Here we collect the density of states near the Fermi level and maximum atomic spin moment of 11 films with (0001) faces. Every value was calculated with PBEsol, using FLEUR.

| crystal | crystal structure | film | DOS within 0.2 eV of the Fermi level (states/eV per atom) | max. spin moment of an atom (μB) |
|---|---|---|---|---|
| Fe3Sn(0001) | P6_3/mmc | 6.4 Å | 0.65 | 2.335 |
| VSi2(0001) | – | 8 Å, V at the surface | 0.73 | 0.768 |
| Co(0001) | hcp | 4.0 Å | 0.76 | 1.719 |
| Co2Pd(0001) | – | 12 Å, Pd at the surface | 0.88 | 1.794 |
| Co2Cu3(0001) | – | 10 Å, Co at the surface | 0.92 | 1.770 |
| Co2Ir(0001) | – | 12 Å, Ir at the surface | 1.03 | 1.709 |
| Ni2Cu(0001) | – | 12 Å, Cu at the surface | 1.41 | 0.657 |
| Ni2Au(0001) | – | 12 Å, Au at the surface | 1.43 | 0.673 |
| Hf2Ti9In(0001) | – | 7 Å, Hf at the surface | 1.78 | 0.429 |
| Ce2SO2(0001) | – | 12 Å, S at the surface | 2.02 | 0.772 |
| Ce2SeO2(0001) | – | 12 Å, Se at the surface | 2.04 | 0.721 |

The maximum atomic spin moment ranges from 0.429 μB for Hf2Ti9In(0001) up to 2.335 μB for Fe3Sn(0001). A higher density of states near the Fermi level mostly goes with a smaller maximum atomic spin moment in this table, although the trend is not strict. Not all crystals follow this pattern. The density of states near the Fermi level is higher for Co2Cu3(0001) (0.92 states/eV per atom) than for VSi2(0001) (0.73 states/eV per atom), whereas the maximum atomic spin moment of Co2Cu3(0001) (1.770 μB) is larger than that of VSi2(0001) (0.768 μB). Taking the 4 crystals that contain cobalt on their own, their maximum atomic spin moment averages 1.748 μB. For the remaining crystals the mean is 0.908 μB.